### Point defects in crystals that contain magnesium, calculated defect formation energy, maximum atomic spin moment and maximum gap near the Fermi level

Given below: defect formation energy, maximum atomic spin moment and maximum gap near the Fermi level of 10 point defects in crystals that contain magnesium. All values were calculated with PBEsol, using VASP.

```
crystal	crystal structure	defect	defect formation energy (eV)	max. spin moment of an atom (μB)	max. gap near the Fermi level (eV)
CaMg2I6	–	I vacancy (next to 3 Mg), sheet, cell of 26 atoms	3.46	0.047	2.4
MgV2O6	C2/m	Mg-on-V antisite, cell of 27 atoms	4.81	0.399	1.0
MgZn2O3	Cm	Zn vacancy (site 1 of 4), cell of 35 atoms	5.66	0.249	1.6
Mg2SiSnN4	I-4	Mg-on-Si antisite, cell of 40 atoms	5.89	0.218	1.9
MgF2	P4_2/mnm	F interstitial, −2.4% biaxial strain in the (001) plane, cell of 25 atoms	6.85	0.412	5.8
Mg4ZnO5	R-3m	Mg vacancy (site 1 of 2), cell of 39 atoms	7.86	0.238	3.3
MgZnGe2O6	R3	Mg vacancy, cell of 39 atoms	9.06	0.152	3.0
CaMgC2O6	R-3	C vacancy, cell of 39 atoms	10.02	0.549	3.0
MgZnSn2O6	R3	Sn vacancy (site 1 of 2), cell of 39 atoms	10.19	0.447	1.7
MgSb2O6	P4_2/mnm	Sb vacancy, cell of 35 atoms	13.61	0.642	1.0
```

Crystals with a larger maximum atomic spin moment mostly have a higher defect formation energy as well. This does not hold for the Mg-on-V antisite in MgV2O6 and the Mg vacancy in MgZnGe2O6. The maximum atomic spin moment of the Mg-on-V antisite in MgV2O6, 0.399 μB, exceeds the 0.152 μB of the Mg vacancy in MgZnGe2O6, but the defect formation energy of the Mg-on-V antisite in MgV2O6 is lower: 4.81 eV against 9.06 eV.

All defects are taken as neutral. The energies refer to exchange of atoms with the pure elements.